For 8 crystals that contain beryllium we calculated the band gaps with r2SCAN in Quantum ESPRESSO 7.5, and the results are in the table below. The crystal structures had been relaxed with PBEsol before these calculations. The mean atomic mass in the table comes straight from the formula, not from the calculations.

```
crystal,structure,band gap (eV),mean atomic mass (u)
BeO,zinc blende,7.7,12.51
MgBe2N2,P-3m1,4.7,14.07
BeS,zinc blende,3.6,20.54
MgBe3,P-6m2,0.0,12.84
BeCo,CsCl type,0.0,33.97
BeNi,CsCl type,0.0,33.85
BePd,CsCl type,0.0,57.72
ZnBe2CdO4,Pm,1.9,32.48
```

There is a rough trend that the band gap is smaller where the mean atomic mass is higher. The trend breaks for ZnBe2CdO4 and MgBe3. ZnBe2CdO4 has a mean atomic mass of 32.48 u and MgBe3 one of 12.84 u, yet the band gap is 1.9 eV for ZnBe2CdO4 and 0.0 eV for MgBe3, so larger for ZnBe2CdO4.